# Mean nearest-neighbour distance, bulk modulus and shear modulus, crystals of four elements

Mean nearest-neighbour distance, bulk modulus and shear modulus were calculated for 9 crystals of four elements with GFN1-xTB in tblite and are collected below.

| crystal | mean nearest-neighbour distance (Å) | bulk modulus (GPa) | shear modulus (GPa) |
|---|---|---|---|
| Si10GeSnC8 (P1) | 1.8930 | 157.59 | 89 |
| Al3Ga2As2P3 (Cm) | 2.4046 | 66.22 | 35 |
| Ga4InAs2P3 (P1) | 2.4444 | 67.06 | 34 |
| AlGa2In2P5 (R3m) | 2.4342 | 70.33 | 32 |
| Al4AsP2N (R3m) | 2.2508 | 71.19 | 31 |
| AlGa5As5P (Pm) | 2.4586 | 56.92 | 29 |
| GaIn2AsP2 (I-4m2) | 2.5102 | 66.13 | 24 |
| AlGaInAs3 (Fdd2) | 2.4388 | 57.15 | 21 |
| Si2Ge4SnPb (P3m1) | 2.5115 | 59.82 | 15 |

In most rows a larger mean nearest-neighbour distance goes with a lower bulk modulus. GaIn2AsP2 vs AlGaInAs3: the mean nearest-neighbour distance of GaIn2AsP2 is larger (2.5102 Å vs 2.4388 Å), its bulk modulus higher (66.13 GPa vs 57.15 GPa). Contrary to the trend. Another exception: the mean nearest-neighbour distance of Si2Ge4SnPb is larger than that of AlGa5As5P (2.5115 Å vs. 2.4586 Å), yet the bulk modulus of Si2Ge4SnPb is higher (59.82 GPa vs. 56.92 GPa). Si2Ge4SnPb has the largest mean nearest-neighbour distance in the table, 2.5115 Å. Si10GeSnC8 has the smallest, 1.8930 Å.